## Crystals of three elements: shear modulus, mean nearest-neighbour distance and bulk modulus

The following table covers 15 crystals of three elements. The shear modulus, mean nearest-neighbour distance and bulk modulus given there were calculated in SevenNet with SevenNet-0+D3(BJ).

| crystal | shear modulus (GPa) | mean nearest-neighbour distance (Å) | bulk modulus (GPa) |
|---|---|---|---|
| SiSn3O8 (P2) | 86.35 | 1.9102 | 202 |
| ZnBe5O6 (Cm) | 106.79 | 1.6597 | 196 |
| Sc2InN3 (Immm) | 100.19 | 2.2443 | 190 |
| Sc4Zr3O12 (R-3) | 78.14 | 2.0705 | 171 |
| LiBiO3 (R-3) | 24.18 | 2.1068 | 71 |
| NaTa3O8 (Pmmn) | 25.48 | 1.9089 | 65 |
| MoTeSe (P-6m2) | 17.97 | 2.6289 | 63 |
| CdCS3 (R-3c) | 11.78 | 1.9061 | 55 |
| CaInAs (P3m1) | 18.19 | 2.8322 | 49 |
| GaIn3Se4 (Pm) | 12.99 | 2.5869 | 32 |
| Ga4TeSe3 (P3m1) | 14.39 | 2.4777 | 29 |
| Ga8Se7S (P3m1) | 14.54 | 2.4466 | 26 |
| In4Te3S3 (P1) | 7.08 | 2.5511 | 26 |
| ZnCdBr4 (C2/m) | 8.88 | 2.6689 | 19 |
| Sc2I3Br3 (R3) | 6.43 | 2.7343 | 11 |

At 2.8322 Å, the mean nearest-neighbour distance of CaInAs is the largest in the table. That of ZnBe5O6, at 1.6597 Å, is the smallest. Crystals with a higher bulk modulus tend, on the whole, to have a smaller mean nearest-neighbour distance. An exception can be seen in Sc2InN3, whose bulk modulus (190 GPa) is higher than that of CdCS3 (55 GPa), while its mean nearest-neighbour distance (2.2443 Å) is larger than that of CdCS3 (1.9061 Å).